# Crystals of space group P-31m: lattice parameter a and maximum atomic spin moment

Below are 11 crystals of space group P-31m. Their lattice parameter a and maximum atomic spin moment were calculated with r2SCAN. The program was the unnamed code.

| crystal | a (Å) | max. spin moment of an atom (μB) |
|---|---|---|
| NiSb2O6 | 5.1714 | 1.72 |
| FeCo8Ni3 | 4.2917 | 2.85 |
| Fe7Ni2 | 4.5055 | 2.96 |
| Mn2FeP6C6 | 6.3669 | 2.14 |
| Mn2FeC6N6 | 5.9985 | 4.40 |
| CoAs2O6 | 4.7865 | 2.70 |
| Ni2Rh7 | 4.6002 | 0.93 |
| Mn2N | 4.8658 | 2.51 |
| Mn2ZnO6 | 4.8319 | 2.35 |
| CaCo2O6 | 4.8072 | 1.08 |
| Co7Ni2 | 4.2777 | 2.01 |

The maximum atomic spin moment ranges from 0.93 μB for Ni2Rh7 to 4.40 μB for Mn2FeC6N6. In this table the maximum atomic spin moment and the lattice parameter a show no clear relation. 4 crystals in the table contain iron. Their mean maximum atomic spin moment is 3.09 μB. The mean for the others is 1.90 μB.